Calculated volume per atom, density and elastic constant C12 of crystals of space group P-42_1m that contain oxygen

We calculated the volume per atom, density and elastic constant C12 for 9 crystals of space group P-42_1m that contain oxygen and collected the results in the table below. The method was SevenNet-0, and the program was SevenNet 0.13.0. Unlike the other columns, the mean atomic mass needed no calculation. We worked it out from the formula.

```
crystal     volume per atom (Å³)  density (g/cm³)  mean atomic mass (u)  C12 (GPa)
TiSiO4                       9.3             4.16                    23        174
Y2Si3As4O3                  20.6             4.09                    51         47
MgAs2O6                     10.2             4.90                    30        106
PtIrO4                      11.2            11.15                    75        210
MgSb2O6                     12.0             5.60                    40        124
HfGeO4                      11.2             7.76                    53        150
TiRuO4                      10.9             5.39                    35        204
MgBi2O6                     13.8             7.22                    60         94
Y2Si3P4O3                   18.4             3.26                    36         66
```

Looking down the elastic constant C12 column, we found the largest value for PtIrO4 (210 GPa) and the smallest for Y2Si3As4O3 (47 GPa). As a rule, a larger volume per atom went along with a lower elastic constant C12 in this table. The rule was a tendency, and it had exceptions.

The trend did not hold for every pair. PtIrO4 had the larger volume per atom (11.2 Å³ against 10.2 Å³), yet its elastic constant C12 (210 GPa) was higher than that of MgAs2O6 (106 GPa). The 3 crystals that contain silicon had a mean elastic constant C12 of 96 GPa. For the other crystals the mean was 148 GPa. We then looked at a series in which one element moved down its group while the rest stayed the same: MgAs2O6 106 GPa, MgSb2O6 124 GPa, MgBi2O6 94 GPa. Here the elastic constant C12 went up at some steps and down at others.